This memo covers 10 crystals of space group I4/mcm. For each one the table gives formation energy, c-axis phonon-limited resistivity at 300 K, lattice parameter a and density of states near the Fermi level, as calculated with PBEsol in the unnamed plane-wave code.

| crystal | formation energy (eV/atom) | c-axis phonon-limited resistivity at 300 K (μΩ cm) | a (Å) | DOS within 0.2 eV of the Fermi level (states/eV per atom) |
|---|---|---|---|---|
| TaSb2 | -0.114 | 27.98 | 6.6909 | 0.607 |
| Ta2Be | -0.149 | 26.70 | 5.9852 | 0.696 |
| In2Ni | -0.153 | 14.48 | 6.3394 | 0.446 |
| Al2Cu | -0.181 | 4.91 | 5.9921 | 0.338 |
| Ta2Co | -0.270 | 39.55 | 6.0593 | 0.831 |
| Zr2Ni | -0.351 | 72.25 | 6.4231 | 1.027 |
| Ni2B | -0.352 | 6.18 | 4.9189 | 0.604 |
| Ta2Si | -0.602 | 27.50 | 6.1386 | 0.556 |
| Hf2Si | -0.797 | 13.58 | 6.5066 | 0.408 |
| Zr2Si | -0.847 | 11.76 | 6.5547 | 0.506 |

Sorting by density of states near the Fermi level mostly sorts by c-axis phonon-limited resistivity at 300 K as well: crystals with a higher density of states near the Fermi level generally show a higher c-axis phonon-limited resistivity at 300 K. Ni2B and In2Ni are a case where it does not hold. Ni2B has 0.604 states/eV per atom for density of states near the Fermi level and In2Ni has 0.446 states/eV per atom, yet the c-axis phonon-limited resistivity at 300 K of Ni2B is lower, at 6.18 μΩ cm against 14.48 μΩ cm. The highest c-axis phonon-limited resistivity at 300 K in the table belongs to Zr2Ni, at 72.25 μΩ cm, and the lowest to Al2Cu, at 4.91 μΩ cm.